Listed below are 6 crystals of space group P4mm that contain oxygen with their density, minimum optical phonon frequency and volume per atom, as computed with r2SCAN in VASP 6.6.1. The column of mean atomic mass depends only on the formula of each crystal, not on the calculations.

| crystal | density (g/cm³) | mean atomic mass (u) | min. optical phonon at Γ (cm⁻¹) | volume per atom (Å³) |
|---|---|---|---|---|
| MoTeO6 | 4.910 | 39.94 | -115.97 | 13.51 |
| SrTi2SnO6 | 5.338 | 39.81 | -113.53 | 12.38 |
| ReMoO6 | 5.793 | 47.27 | -32.55 | 13.55 |
| SrTi2PbO6 | 6.599 | 48.65 | -68.30 | 12.24 |
| Ba2TiPbO6 | 7.100 | 62.57 | 79.25 | 14.63 |
| PbTiO3 | 7.818 | 60.61 | 96.58 | 12.87 |

The minimum optical phonon frequency is highest for PbTiO3, at 96.58 cm⁻¹, and lowest for MoTeO6, at -115.97 cm⁻¹. The table shows a tendency for the density to rise with the minimum optical phonon frequency. ReMoO6 departs from this tendency: its minimum optical phonon frequency is higher than that of SrTi2PbO6 (-32.55 cm⁻¹ against -68.30 cm⁻¹), yet its density is lower (5.793 g/cm³ against 6.599 g/cm³). The 3 crystals in the table that contain lead differ in mean minimum optical phonon frequency from the others: 35.84 cm⁻¹ compared with -87.35 cm⁻¹. A negative entry in the phonon table represents an imaginary frequency, and the structure in this form is therefore not stable. Such results leave open whether every crystal listed can be synthesized. Several are hypothetical structures.